For 7 crystals that contain oxygen, effective electron mass and minimum direct gap were calculated with PBE+D3, using CP2K. Atomic positions and cells were first relaxed with PBE. Mean atomic mass is fixed by the formula, so it is not a result of these calculations.

```
crystal    structure  electron mass (mₑ)  mean atomic mass (u)  minimum direct gap (eV)
NaLi3C2O6       C2/m                 0.8                    14                      4.0
CaGa4O7         C2/c                 0.4                    36                      2.5
AlInO3            Cc                 0.4                    38                      2.2
AlGaIn2O6         Cm                 0.2                    42                      1.3
Rb6AlGaO6         Cm                 0.4                    50                      2.4
CdSnO3           R32                 0.1                    56                      0.6
AlBiO3          R-3c                 0.5                    57                      2.6
```

Effective electron mass ranges from 0.1 mₑ for CdSnO3 to 0.8 mₑ for NaLi3C2O6. The minimum direct gap and the effective electron mass tend to rise together: a larger minimum direct gap mostly comes with a larger effective electron mass.